The table we put together listed the maximum gap near the Fermi level, outward shift of the neighbours and maximum shift of a host atom of 12 point defects in crystals that contain tantalum, all calculated with PBE in VASP.

```
crystal,crystal structure,defect,max. gap near the Fermi level (eV),mean outward shift of neighbours (Å),max. shift of a host atom (Å)
TaNbO5,Pmm2,"Nb-on-Ta antisite, cell of 28 atoms",2.07,0.00,0.03
TiTaGaO6,P4_2nm,"Ga-on-Ti antisite, cell of 36 atoms",1.94,0.03,0.06
ScTaO4,I4_1md,"O vacancy (next to 2 Sc and 1 Ta), cell of 35 atoms",2.71,0.01,0.11
LaTaO4,P2_1/c,"O vacancy (site 4 of 4), cell of 23 atoms",2.87,0.02,0.16
Lu2TaNbSi4O16,P-4m2,"O vacancy (site 1 of 4), cell of 23 atoms",1.12,-0.22,0.23
Y2TaNbO8,P2,"O vacancy (site 2 of 4), cell of 23 atoms",2.73,-0.15,0.23
LiTaO3,Cmcm,"Ta-on-Li antisite, cell of 30 atoms",1.98,-0.03,0.24
LaScTa2O8,Cm,"O vacancy (site 6 of 8), cell of 23 atoms",2.43,-0.01,0.24
TaAlPb2O6,P4/mmm,"O vacancy (next to 2 Al), cell of 29 atoms",1.22,0.24,0.25
Lu2TaNbO8,P2,"Lu vacancy (site 2 of 2), cell of 23 atoms",3.01,0.17,0.31
YTaO4,P2/c,"Ta vacancy, cell of 23 atoms",3.03,0.19,0.34
TaCu3S4,P-43m,"S-on-Cu antisite, cell of 32 atoms",1.42,0.32,0.89
```

The maximum shifts of a host atom and maximum gaps near the Fermi level in the table did not line up in any clear way. For maximum gap near the Fermi level, the range ran from 1.12 eV for the O vacancy in Lu2TaNbSi4O16 up to 3.03 eV for the Ta vacancy in YTaO4.